For 11 crystals of space group Cmcm that contain oxygen, the density and mean nearest-neighbour distance given below were calculated with SevenNet-0 using SevenNet 0.13.0. The mean atomic mass is not a calculated result but follows directly from the chemical formula.

| crystal | density (g/cm³) | mean nearest-neighbour distance (Å) | mean atomic mass (u) |
|---|---|---|---|
| MgSnO3 | 5.635 | 2.0852 | 38.20 |
| LaY2NbO7 | 5.618 | 2.1244 | 47.42 |
| MgGeO3 | 5.108 | 1.9540 | 28.99 |
| MgGe2O5 | 4.696 | 1.8846 | 31.20 |
| VAsO4 | 4.219 | 1.7600 | 31.64 |
| MgSiO3 | 3.980 | 1.8609 | 20.08 |
| Li2TeO4 | 3.947 | 1.8974 | 29.35 |
| SrO2 | 3.653 | 1.8587 | 39.87 |
| VPO4 | 3.572 | 1.6180 | 24.32 |
| MgCrO4 | 3.030 | 1.7302 | 23.38 |
| LiClO4 | 2.320 | 1.5647 | 17.73 |

Crystals with a larger mean nearest-neighbour distance generally have a higher density as well. Li2TeO4 has a larger mean nearest-neighbour distance than VAsO4 (1.8974 Å against 1.7600 Å), yet its density is lower, at 3.947 g/cm³ against 4.219 g/cm³. Replacing one element by the heavier members of its group raises the density at every step: MgSiO3 3.980 g/cm³, MgGeO3 5.108 g/cm³, MgSnO3 5.635 g/cm³. Of all entries, the highest density belongs to MgSnO3 (5.635 g/cm³) and the lowest density to LiClO4 (2.320 g/cm³).